All values in the table come from optB88-vdW calculations in SIESTA, and they cover the maximum gap near the Fermi level and maximum atomic spin moment of 13 point defects in crystals that contain oxygen. For the geometries, I used structures relaxed with r2SCAN.

\begin{tabular}{lrrrr}
\hline
crystal & crystal structure & defect & max. gap near the Fermi level (eV) & max. spin moment of an atom (μB) \\
\hline
BiFeO3 & R3c & Li-doped, cell of 40 atoms & 0.222 & 3.58 \\
VSeO4 & P2\_1/c & O vacancy (next to 1 Se and 2 V), cell of 47 atoms & 0.326 & 0.99 \\
Ba4Zr2HfTiO12 & I4mm & 8.33\% N & 1.657 & 0.75 \\
Ta2O5 & Cmmm & 8.33\% Mo & 1.454 & 0.75 \\
TiO2 & P4\_2/mnm & Rh-doped, cell of 48 atoms & 1.102 & 0.50 \\
BaNiO2 & Cmcm & 25\% Al & 0.581 & 0.37 \\
BiVO4 & I4\_1/a & W-doped, cell of 24 atoms & 2.131 & 0.35 \\
YAlO3 & Pnma & Sn-doped, cell of 40 atoms & 3.803 & 0.33 \\
Na2MgC2O6 & R-3 & B-doped, cell of 44 atoms & 4.423 & 0.28 \\
ZnO & wurtzite & Ag-doped, cell of 36 atoms & 0.681 & 0.27 \\
Cd2SiGeO6 & R3 & Cd-on-Ge antisite, cell of 40 atoms & 1.398 & 0.21 \\
ZrSiO4 & I4\_1/a & B-doped, cell of 60 atoms & 3.877 & 0.18 \\
Si3GeO8 & C2 & Al-doped, cell of 24 atoms & 4.569 & 0.18 \\
\hline
\end{tabular}

Looking at maximum gap near the Fermi level, Al-doped Si3GeO8 comes out highest at 4.569 eV and Li-doped BiFeO3 lowest at 0.222 eV. Crystals with a larger maximum gap near the Fermi level mostly have a smaller maximum atomic spin moment, though not in every case.

Ba4Zr2HfTiO12 with 8.33% N and Ag-doped ZnO go the other way. The maximum gap near the Fermi level is 1.657 eV for Ba4Zr2HfTiO12 with 8.33% N and 0.681 eV for Ag-doped ZnO, so larger for Ba4Zr2HfTiO12 with 8.33% N, but the maximum atomic spin moment of Ba4Zr2HfTiO12 with 8.33% N is larger, 0.75 μB against 0.27 μB. Averaged over the 3 crystals that contain silicon, the maximum gap near the Fermi level comes to 3.281 eV. For the rest it is 1.638 eV.